For 13 crystals of space group Pm-3m, we calculated the transverse speed of sound, bulk modulus and mean nearest-neighbour distance with PBEsol, using VASP 6.6.1, and collect the results here.

```
crystal   transverse speed of sound (km/s)  bulk modulus (GPa)  mean nearest-neighbour distance (Å)
LuRh3B                                2.98              211.43                                 2.23
YRh3B                                 3.20              202.91                                 2.25
TiNb3H8                               3.49              181.11                                 1.92
BaSr3O4                               3.11               88.49                                 2.62
Ba3SrO4                               2.65               80.79                                 2.71
CaPb3F8                               1.98               78.79                                 2.44
SrPb3F8                               1.92               76.13                                 2.52
La3InN                                2.56               71.99                                 2.74
Ba4SO3                                2.49               62.75                                 2.89
Sn4TeSe3                              2.13               55.12                                 3.02
Hg3PbTe4                              1.34               52.52                                 3.06
Mg8Si3Pb                              3.54               51.94                                 2.78
Cs3KF4                                1.67               26.92                                 2.92
```

In this set, the bulk modulus is highest for LuRh3B (211.43 GPa) and lowest for Cs3KF4 (26.92 GPa). Broadly, a larger mean nearest-neighbour distance goes with a lower bulk modulus in this set. Despite a mean nearest-neighbour distance of 2.62 Å, larger than the 2.44 Å of CaPb3F8, BaSr3O4 has a bulk modulus of 88.49 GPa, which is higher than the 78.79 GPa of CaPb3F8. A further case is Ba3SrO4 against SrPb3F8. With 2.71 Å, Ba3SrO4 has the larger mean nearest-neighbour distance (against 2.52 Å), but its bulk modulus is higher, at 80.79 GPa compared with 76.13 GPa.